The table lists the minimum direct gaps of 10 crystals that contain sulfur, calculated with HSEsol in VASP 6.6.1. Prior to these calculations, all structures were relaxed with PBE. The mean atomic mass listed in the table follows from the formula of each crystal rather than from the computed results.

| crystal | structure | mean atomic mass (u) | minimum direct gap (eV) |
|---|---|---|---|
| Cd2SeS | Cm | 84.0 | 1.6 |
| Ba2HfS4 | I4/mmm | 83.1 | 1.7 |
| Sn4SeS7 | R3m | 64.9 | 1.7 |
| Mg2Cd2TeS3 | P3m1 | 62.2 | 1.0 |
| Be2Cd2TeS3 | P3m1 | 58.3 | 0.3 |
| Cu3TeS3Cl | R3m | 56.2 | 1.9 |
| Zr4SeS7 | R3m | 55.7 | 1.0 |
| MgZnSeS | P3m1 | 50.2 | 2.9 |
| Mg2SeS | P3m1 | 39.9 | 3.5 |
| Cu2H2SO | Pm | 29.5 | 1.3 |

In this table, the minimum direct gap does not follow the mean atomic mass in any clear way. When the table is divided into the 3 crystals that contain magnesium and the rest, mean values of the minimum direct gap of 2.5 eV and 1.4 eV are found. At the upper end of the range of minimum direct gap lies Mg2SeS with 3.5 eV. At the lower end lies Be2Cd2TeS3 with 0.3 eV.

Calculations like these leave open whether all of the crystals can be made, and some of them exist only on paper.